For 11 point defects in crystals that contain tellurium, the maximum shift of a host atom and maximum gap near the Fermi level were calculated with r2SCAN using VASP 6.6.1. The results are collected in the following table.

| crystal | crystal structure | defect | max. shift of a host atom (Å) | max. gap near the Fermi level (eV) |
|---|---|---|---|---|
| PbTe | rock salt | Te-on-Pb antisite, cell of 32 atoms | 0.01 | 0.20 |
| MgCdTe2 | P-4m2 | Cd-on-Mg antisite, cell of 32 atoms | 0.04 | 1.91 |
| SrTe | rock salt | Te vacancy, cell of 31 atoms | 0.05 | 1.79 |
| ZnCd3Te4 | Amm2 | Cd-on-Zn antisite, cell of 32 atoms | 0.16 | 1.21 |
| Sn4PbTe5 | I4/mmm | Sn vacancy (site 1 of 2), cell of 29 atoms | 0.18 | 0.49 |
| Zn3Cd3Te5Se | P3m1 | Te-on-Zn antisite (next to 1 Se and 3 Te), cell of 36 atoms | 0.50 | 0.58 |
| Cd4TeSeS2 | Pm | Te-on-Cd antisite (next to 1 S, 1 Se and 2 Te), cell of 32 atoms | 0.51 | 0.33 |
| Ge4Te3S | Pm | Ge-on-Te antisite (site 3 of 3), cell of 32 atoms | 0.59 | 0.38 |
| ZnCdTe2 | P3m1 | Te vacancy (next to 3 Cd and 1 Zn), cell of 35 atoms | 0.76 | 1.38 |
| Cd5Te4S | R3m | S interstitial, cell of 31 atoms | 1.05 | 1.14 |
| Be4TeSe3 | P-43m | Se interstitial, cell of 33 atoms | 1.10 | 2.24 |

The largest maximum shift of a host atom in the table belongs to the Se interstitial in Be4TeSe3, at 1.10 Å. The smallest belongs to the Te-on-Pb antisite in PbTe, at 0.01 Å. Comparing the maximum shift of a host atom with the maximum gap near the Fermi level across the table reveals no clear pattern. The 3 crystals that contain sulfur have a mean maximum shift of a host atom of 0.72 Å, the remaining ones a mean of 0.35 Å.